### Crystals of three elements: elastic constant C44 and transverse speed of sound

This entry collects elastic constant C44 and transverse speed of sound for 16 crystals of three elements. None of the values is measured: I calculated all of them in the unnamed plane-wave code with PBEsol.

| crystal | structure | C44 (GPa) | transverse speed of sound (km/s) |
|---|---|---|---|
| TiNiSi4 | R-3m | 107 | 4.39 |
| Nb6CN2 | P-31m | 141 | 3.94 |
| Al5Co4Pt | P4/mmm | 127 | 3.74 |
| Ru4Si3Ge | R3 | 96 | 3.45 |
| Ti2Ru3W | P4/mmm | 114 | 3.17 |
| LiGaO2 | P4_12_12 | 46 | 3.14 |
| LuRu3Si2 | P6/mmm | 113 | 3.03 |
| AlIn5N6 | P3m1 | 51 | 2.99 |
| HfNiGe | half-Heusler | 93 | 2.91 |
| InNi2Cu | P4/mmm | 106 | 2.72 |
| FeCu3S4 | P-43m | 18 | 2.29 |
| AlCuTe2 | I-42d | 34 | 2.19 |
| Ta2CuW | P4/mmm | 69 | 2.10 |
| Mg2Cd3Se5 | I-4m2 | 22 | 1.79 |
| Pt6SiGe2 | P-6 | 84 | 1.55 |
| AlCuAg | half-Heusler | 8 | 1.17 |

Of the crystals listed, Nb6CN2 has the highest elastic constant C44, 141 GPa, and AlCuAg the lowest, 8 GPa. Where one crystal has a higher transverse speed of sound than another, its elastic constant C44 is usually higher too. The elastic constant C44 of LiGaO2 is lower than that of InNi2Cu (46 GPa against 106 GPa), even though LiGaO2 has the higher transverse speed of sound (3.14 km/s against 2.72 km/s). I also find the tendency broken by FeCu3S4 and Pt6SiGe2. The transverse speed of sound of FeCu3S4 is higher, 2.29 km/s compared with 1.55 km/s for Pt6SiGe2, but its elastic constant C44 is lower, at 18 GPa against 84 GPa. The transverse speed of sound hardly differs between Ti2Ru3W (3.17 km/s) and LiGaO2 (3.14 km/s), yet the elastic constant C44 does: 114 GPa against 46 GPa. The 5 crystals that contain copper have a mean elastic constant C44 of 47 GPa. The others average 90 GPa.